## Calculation record: lattice parameter c, band gap and volume per atom of crystals of space group P4mm that contain iodine

For 6 crystals of space group P4mm that contain iodine, the lattice parameter c, band gap and volume per atom were calculated with r2SCAN, using the unnamed plane-wave code, and are listed below.

| crystal | c (Å) | band gap (eV) | volume per atom (Å³) |
|---|---|---|---|
| Ba2IBrF2 | 7.984 | 4.899 | 27.808 |
| In2Tl2IBr2Cl | 8.264 | 1.818 | 33.308 |
| Hf2Sn2PI | 8.468 | 0.000 | 22.541 |
| Hf2Ge2PI | 9.314 | 0.000 | 20.706 |
| In2Ag2IBr2Cl | 9.467 | 1.422 | 35.307 |
| Hf2Si2PI | 9.472 | 0.000 | 20.108 |

Averaged over the 3 crystals that contain bromine, the band gap is 2.713 eV. For the remaining crystals it is 0.000 eV. Across the table, the band gap mostly decreases as the lattice parameter c increases. The tendency does not hold for In2Ag2IBr2Cl compared with Hf2Sn2PI. Although the lattice parameter c of In2Ag2IBr2Cl is larger, at 9.467 Å against 8.468 Å, its band gap of 1.422 eV is larger than the 0.000 eV of Hf2Sn2PI.